# Young's modulus and transverse speed of sound of crystals that contain selenium

In this example we look at 12 crystals that contain selenium. For each of them the table gives the Young's modulus and transverse speed of sound, all calculated with PET-MAD-S 1.6 using UPET 0.3.1.

| crystal | structure | Young's modulus (GPa) | transverse speed of sound (km/s) |
|---|---|---|---|
| RuSe2 | Pnnm | 223.2 | 3.4 |
| Al2Se3 | R-3c | 107.2 | 3.0 |
| NaSc2AgSe4 | P4/mmm | 113.6 | 2.9 |
| Mg6Te4SeS | C2/m | 86.5 | 2.8 |
| Zn3CdSeS3 | Cm | 69.5 | 2.4 |
| Be3CdHgSe5 | Imm2 | 82.6 | 2.4 |
| Zn5Te4Se | I-4 | 64.3 | 2.1 |
| Zn6CdTe4Se3 | R3m | 61.9 | 2.1 |
| Mg5HgTe4Se2 | P3m1 | 35.7 | 1.7 |
| CdCu3SeS3 | Amm2 | 39.8 | 1.7 |
| MgCdHgSe3 | P3m1 | 41.7 | 1.7 |
| Mg2Hg2TeSe3 | Cm | 39.9 | 1.6 |

There is a clear trend between the Young's modulus and the transverse speed of sound. On the whole, the crystals with a higher Young's modulus also show a higher transverse speed of sound. We should not expect the rule to hold for every pair. For Mg2Hg2TeSe3 and Mg5HgTe4Se2, the Young's modulus values are 39.9 GPa and 35.7 GPa, so Mg2Hg2TeSe3 has the higher one, but the transverse speed of sound values are 1.6 km/s and 1.7 km/s, and the transverse speed of sound of Mg2Hg2TeSe3 is lower. Of all the crystals listed, RuSe2 has the highest Young's modulus (223.2 GPa) and Mg5HgTe4Se2 the lowest (35.7 GPa). If we separate the crystals that contain mercury from the others, we find a mean Young's modulus of 50.0 GPa for these 4 and 95.8 GPa for the remaining ones.